PBEsol calculations in the unnamed code give the Debye temperature, volume per atom and maximum zone-centre phonon frequency without LO shift shown below for 11 crystals of space group Cmmm. The mean atomic mass is not a calculated result but follows from the formula.

| crystal | elastic Debye temperature (K) | mean atomic mass (u) | volume per atom (Å³) | max. phonon at Γ, no LO shift (cm⁻¹) |
|---|---|---|---|---|
| GaIn3Se4 | 195.83 | 91.3 | 23.566 | 146 |
| AgMo3 | 295.52 | 98.9 | 15.637 | 254 |
| ZrHf2N | 327.54 | 115.6 | 17.191 | 633 |
| Pd2Ru3Si3Ge2 | 366.07 | 74.6 | 13.378 | 318 |
| Cu3Rh | 383.14 | 73.4 | 12.015 | 280 |
| NbWMo2 | 409.84 | 117.2 | 15.890 | 253 |
| CuRuMo2 | 449.22 | 89.1 | 13.852 | 247 |
| InWO4 | 451.12 | 60.4 | 12.033 | 786 |
| TaNbO4 | 525.18 | 56.3 | 11.669 | 678 |
| ZrHf3N4 | 533.15 | 85.3 | 11.505 | 536 |
| V4C3 | 841.26 | 34.3 | 9.677 | 769 |

Broadly, a crystal with a larger volume per atom has a lower Debye temperature. This does not hold for NbWMo2 and Pd2Ru3Si3Ge2. Although NbWMo2 has the larger volume per atom (15.890 Å³ against 13.378 Å³), its Debye temperature of 409.84 K is higher than the 366.07 K of Pd2Ru3Si3Ge2. The highest Debye temperature belongs to V4C3 (841.26 K), the lowest to GaIn3Se4 (195.83 K).